The table lists the mean nearest-neighbour distance and surface energy of 12 films with (11-20) faces that contain silver. All values were calculated with PET-MAD-S 1.6 in UPET.

| crystal | crystal structure | film | mean nearest-neighbour distance (Å) | surface energy (J/m²) |
|---|---|---|---|---|
| CoAgO2(11-20) | R-3m | 5.7 Å | 1.90 | 1.691 |
| CuAg(11-20) | R-3m | 6.9 Å | 2.58 | 1.262 |
| AlCuAg(11-20) | P3m1 | 7.0 Å | 2.53 | 1.201 |
| AlAg(11-20) | R-3m | 7.3 Å | 2.74 | 1.057 |
| Al6Ag(11-20) | R-3 | 3.8 Å | 2.66 | 1.036 |
| Y4InAgHg2(11-20) | R-3m | 5.2 Å | 3.07 | 1.032 |
| Ag2F(11-20) | CdI2 type | 7.4 Å | 2.42 | 0.760 |
| InAg3(11-20) | P-6m2 | 9.2 Å | 2.82 | 0.704 |
| Ba2Ag2BiP(11-20) | P-6m2 | 9.4 Å | 2.83 | 0.650 |
| AgInTe2(11-20) | R3m | 9.3 Å | 2.75 | 0.197 |
| AlAgTe2(11-20) | P3m1 | 8.8 Å | 2.62 | 0.100 |
| CuAgCl2(11-20) | P3m1 | 5.9 Å | 2.32 | 0.043 |

At the top of the range in mean nearest-neighbour distance stands Y4InAgHg2(11-20), with 3.07 Å. At the bottom stands CoAgO2(11-20), with 1.90 Å. The surface energy and the mean nearest-neighbour distance are not related in any clear way here.